Each row of the table is one of 17 point defects in crystals that contain gallium, with its gap between filled and empty levels and maximum atomic spin moment as obtained from r2SCAN calculations in GPAW.

| crystal | crystal structure | defect | gap between filled and empty levels (eV) | max. spin moment of an atom (μB) |
|---|---|---|---|---|
| Al3Ga3SbAs5 | Cm | Sb-on-Al antisite (site 2 of 3), cell of 24 atoms | 0.140 | 0.000 |
| Al2GaInS6 | R3 | Cd-doped, cell of 30 atoms | 0.000 | 0.074 |
| AlGaTe2 | – | 20% Pb, sheet | 0.444 | 0.095 |
| Ga2BiSe4 | P4/nnc | Bi vacancy, cell of 27 atoms | 0.036 | 0.097 |
| Ga2In3Sb2As3 | R3m | In vacancy (next to 1 As and 3 Sb), cell of 29 atoms | 0.000 | 0.102 |
| Ga4Se3S | – | Se-on-Ga antisite (site 4 of 4), sheet, cell of 32 atoms | 0.280 | 0.152 |
| Al3GaSb2As2 | Pm | Sb vacancy (site 1 of 2), cell of 31 atoms | 0.145 | 0.170 |
| Ga2Se3 | Cc | Ga vacancy (site 2 of 2), cell of 29 atoms | 0.052 | 0.174 |
| GaInF6 | R-3 | Cd-doped, cell of 32 atoms | 0.000 | 0.175 |
| GaF3 | R-3c | Cd-doped, cell of 32 atoms | 0.000 | 0.195 |
| GaSe | – | Se-on-Ga antisite, sheet, cell of 36 atoms | 0.000 | 0.197 |
| Ga2S3 | P6_1 | Pb-doped, cell of 30 atoms | 0.261 | 0.197 |
| GaAlAs2 | P3m1 | Ga vacancy (site 1 of 3), cell of 47 atoms | 0.000 | 0.229 |
| KGaF4 | I-4m2 | Zn-doped, cell of 30 atoms | 0.891 | 0.248 |
| Ga5InAsP5 | P3m1 | 20% Ti | 0.000 | 0.703 |
| GaCuSe2 | I-42d | Ru-doped, cell of 40 atoms | 0.346 | 2.016 |
| GaSb | zinc blende | Mn-doped, cell of 32 atoms | 0.000 | 4.020 |

In this table, the gap between filled and empty levels and the maximum atomic spin moment show no clear relation to each other. At 4.020 μB, the maximum atomic spin moment of Mn-doped GaSb is the largest in this set, while the Sb-on-Al antisite in Al3Ga3SbAs5 has the smallest maximum atomic spin moment, 0.000 μB.